Computed shear modulus, longitudinal speed of sound, transverse speed of sound and mean nearest-neighbour distance of crystals that contain arsenic

For 11 crystals that contain arsenic, the shear modulus, longitudinal speed of sound, transverse speed of sound and mean nearest-neighbour distance given here were obtained from calculations with MACE-MPA-0, performed in MACE.

| crystal | structure | shear modulus (GPa) | longitudinal speed of sound (km/s) | transverse speed of sound (km/s) | mean nearest-neighbour distance (Å) |
|---|---|---|---|---|---|
| Al3AsP2 | P3m1 | 41.08 | 7.25 | 3.8 | 2.39 |
| Nb2AsP | Cc | 102.28 | 6.73 | 3.7 | 2.55 |
| Al4SbAs2P | I-4 | 35.24 | 5.90 | 3.1 | 2.45 |
| AlIn2AsN2 | Imm2 | 36.16 | 5.12 | 2.5 | 2.09 |
| Al4B4Sb5As3 | P3m1 | 30.72 | 4.94 | 2.6 | 2.34 |
| AlGa4Sb2As3 | Cm | 28.46 | 4.32 | 2.4 | 2.53 |
| ZnSnAsP | R3m | 22.32 | 4.05 | 2.1 | 2.49 |
| AlSb3As2P2 | Pmm2 | 12.61 | 3.46 | 1.6 | 2.58 |
| Al2GaIn3Sb4As2 | C2 | 15.76 | 3.38 | 1.6 | 2.78 |
| Cs5Sr2As3 | I4/mmm | 11.01 | 2.77 | 1.6 | 3.56 |
| K6BiAs | P4/mmm | 5.64 | 2.67 | 1.4 | 3.61 |

The longitudinal speed of sound and the shear modulus vary largely in the same direction: a higher longitudinal speed of sound usually coincides with a higher shear modulus. A counterexample is provided by Al3AsP2 and Nb2AsP. With a longitudinal speed of sound of 7.25 km/s, Al3AsP2 exceeds the 6.73 km/s of Nb2AsP in this respect, yet its shear modulus is lower: 41.08 GPa, as opposed to 102.28 GPa for Nb2AsP. Among the crystals in the table, Nb2AsP has the highest shear modulus, at 102.28 GPa, and K6BiAs has the lowest shear modulus, at 5.64 GPa.

It should be recognized that such calculations cannot determine whether every crystal listed can actually be prepared. Several are known only from theory.